Results for sheets that contain bismuth: mean nearest-neighbour distance, energy above the bulk and band gap

Listed here are the mean nearest-neighbour distance, energy above the bulk and band gap of 9 sheets that contain bismuth, as obtained from PBE+D3(BJ) calculations run in GPAW 26.7.0.

| crystal | form | mean nearest-neighbour distance (Å) | energy above the bulk (J/m²) | band gap (eV) |
|---|---|---|---|---|
| NbBiC2 | 3 layers | 2.117 | 0.61 | 0.000 |
| TaBiSe4 | single layer | 2.628 | 0.44 | 0.000 |
| LiBiCl4 | single layer | 2.635 | 0.18 | 2.888 |
| YBiSe2S | single layer | 2.786 | 0.38 | 1.545 |
| BiSbBr6 | 2 layers | 2.836 | 0.18 | 2.443 |
| Bi4Te2Se3S | 2 layers | 2.923 | 0.40 | 0.404 |
| Bi4Te3Se3 | single layer | 2.955 | 0.42 | 0.947 |
| In2BiSb | 2 layers | 3.009 | 0.90 | 0.000 |
| BiTeI | 4 layers | 3.115 | 0.35 | 0.423 |

On the whole, a higher energy above the bulk goes together with a smaller band gap in this table. The tendency does not hold for YBiSe2S and BiTeI. With 0.38 J/m² against 0.35 J/m², YBiSe2S has the higher energy above the bulk, but with 1.545 eV against 0.423 eV, its band gap is larger.